Listed below are 11 crystals that contain sodium with their volume per atom, effective electron mass and formation energy. All values were calculated with PBEsol in Quantum ESPRESSO.

| crystal | volume per atom (Å³) | electron mass (mₑ) | formation energy (eV/atom) |
|---|---|---|---|
| BaNaP (P-62m) | 27.6 | 0.312 | −0.80 |
| Na2BeO2 (I4/mmm) | 12.9 | 0.428 | −1.78 |
| NaHO (Pbcm) | 9.6 | 0.428 | −1.36 |
| NaAgB2H8 (P3m1) | 11.1 | 0.662 | −0.10 |
| Na3AgO2 (R-3m) | 19.7 | 0.772 | −0.85 |
| KNaTa2O6 (Amm2) | 12.4 | 0.399 | −2.74 |
| NaSbO3 (Cmcm) | 11.6 | 0.478 | −1.55 |
| NaTaO3 (R-3) | 12.8 | 1.907 | −2.69 |
| Na2LiCuS2 (P-6m2) | 17.4 | 0.141 | −0.91 |
| NaNbO3 (Amm2) | 12.4 | 0.475 | −2.55 |
| NaLiAsPN4 (I-4) | 11.0 | 0.527 | −0.46 |

The highest formation energy in the table is found for NaAgB2H8 (−0.10 eV/atom), and the lowest for KNaTa2O6 (−2.74 eV/atom). Within this table, the effective electron mass gives no clear indication of the formation energy. For the 7 crystals that contain oxygen, the mean formation energy is −1.93 eV/atom. For the remaining ones, it is −0.57 eV/atom.